Using UPET with PET-MAD-S 1.6, the mean nearest-neighbour distance and density were calculated for 8 crystals that contain tin, and the results are collected in the table below. It should be said that the mean atomic mass is taken from the formula and not from the calculations.

| crystal | structure | mean atomic mass (u) | mean nearest-neighbour distance (Å) | density (g/cm³) |
|---|---|---|---|---|
| SiGe3Sn2N8 | C2 | 43 | 1.84 | 5.83 |
| Ca2NbSnO6 | I4/m | 39 | 2.11 | 5.13 |
| Ge5Sn3 | Cm | 90 | 2.57 | 5.37 |
| GeSn | Pmna | 96 | 2.58 | 5.50 |
| CuAgPdSn | Pmn2_1 | 99 | 2.77 | 10.16 |
| Ge3SnTe2Se2 | Pmmm | 94 | 2.92 | 6.00 |
| InAg5AuSn | I2_12_12_1 | 121 | 2.95 | 10.75 |
| Ge3SnTe4 | Pmmm | 106 | 3.00 | 6.25 |

Looking at the mean nearest-neighbour distance, the two ends of the range are Ge3SnTe4 with 3.00 Å and SiGe3Sn2N8 with 1.84 Å. As a rough trend, the mean atomic mass is higher for crystals whose mean nearest-neighbour distance is larger. Ca2NbSnO6 departs from this tendency: its mean nearest-neighbour distance is larger than that of SiGe3Sn2N8 (2.11 Å against 1.84 Å), yet its mean atomic mass is lower (39 u against 43 u).